Band gap, electron affinity and ionisation energy of films that contain aluminium

Each of the 13 films that contain aluminium in the table was calculated with PBE using CP2K 2026.2, and the columns give their band gap, electron affinity and ionisation energy. Before these calculations, the structures were relaxed with a different method, PBEsol.

| crystal | crystal structure | film | band gap (eV) | electron affinity (eV) | ionisation energy (eV) |
|---|---|---|---|---|---|
| AlIn3N4(11-20) | P3m1 | 8.6 Å | 0.7 | 4.7 | 5.355 |
| Al2PN(11-20) | R3m | 5.2 Å | 0.8 | 4.5 | 5.307 |
| AlAgS2(11-20) | P3m1 | 8.7 Å | 1.5 | 4.4 | 5.903 |
| AlInO3(10-10) | P6_3/mmc | 8.5 Å | 1.4 | 4.4 | 5.828 |
| Al5As3P2(010) | Cm | 7.9 Å | 1.2 | 4.2 | 5.462 |
| Al2GaAs2P(100) | Imm2 | 7.9 Å | 1.1 | 4.2 | 5.323 |
| Al2Ga3Sb4P(100) | Imm2 | 8.5 Å | 0.4 | 4.2 | 4.582 |
| Al3Ga2Sb2As3(11-20) | R3m | 8.3 Å | 0.8 | 4.1 | 4.944 |
| Al2CS(11-20) | P3m1 | 5.2 Å | 0.8 | 3.7 | 4.534 |
| AlGaInP3(11-20) | P3m1 | 4.0 Å | 2.0 | 3.7 | 5.714 |
| Sc2AlGaN4(110) | P4/mmm | 8.7 Å | 0.5 | 3.3 | 3.740 |
| AlBN2(010) | Cm | 5.3 Å | 2.0 | 3.0 | 4.988 |
| AlHO2(010) | Pnma | 5.7 Å | 4.4 | 2.8 | 7.280 |

The band gap ranges from 0.4 eV for Al2Ga3Sb4P(100) to 4.4 eV for AlHO2(010). The band gap and the ionisation energy go roughly hand in hand: a larger band gap usually comes with a higher ionisation energy. The trend does not hold for AlBN2(010) and Al5As3P2(010). With 2.0 eV, AlBN2(010) has the larger band gap (against 1.2 eV for Al5As3P2(010)), but its ionisation energy is lower: 4.988 eV against 5.462 eV.